Values of electron affinity, ionisation energy and band gap are given for 10 films that contain phosphorus. All were obtained from r2SCAN calculations performed with VASP 6.6.1. The crystal structures were relaxed beforehand with PBE, a different method from the one used for these values.

| crystal | crystal structure | film | electron affinity (eV) | ionisation energy (eV) | band gap (eV) |
|---|---|---|---|---|---|
| Ga5As3P2(11-20) | R3m | 6.0 Å | 4.77 | 5.4 | 0.6 |
| GaIn2SbP2(11-20) | P3m1 | 8.5 Å | 3.89 | 5.1 | 1.2 |
| AuPS4(100) | I-4 | 6.6 Å | 5.21 | 6.5 | 1.3 |
| Ga5As4P(11-20) | R3m | 8.1 Å | 3.92 | 5.3 | 1.4 |
| In5AsP4(100) | I-4m2 | 8.5 Å | 3.97 | 5.4 | 1.4 |
| Al3GaPN3(11-20) | P3m1 | 5.0 Å | 3.85 | 5.3 | 1.5 |
| Al4GaP5(100) | I-4m2 | 7.8 Å | 4.26 | 6.0 | 1.7 |
| AlIn4P5(11-20) | R3m | 8.3 Å | 3.86 | 5.6 | 1.7 |
| Al2PN(11-20) | P3m1 | 7.0 Å | 3.57 | 5.5 | 2.0 |
| AlP(10-10) | wurtzite | 13.5 Å | 3.85 | 5.9 | 2.1 |

A larger electron affinity tends to accompany a smaller band gap, though not in every case. Although Al4GaP5(100) has a larger electron affinity than GaIn2SbP2(11-20) (4.26 eV and 3.89 eV), its band gap of 1.7 eV is larger than the 1.2 eV of GaIn2SbP2(11-20). AuPS4(100) has the largest electron affinity in the table, 5.21 eV. The smallest value, 3.57 eV, belongs to Al2PN(11-20).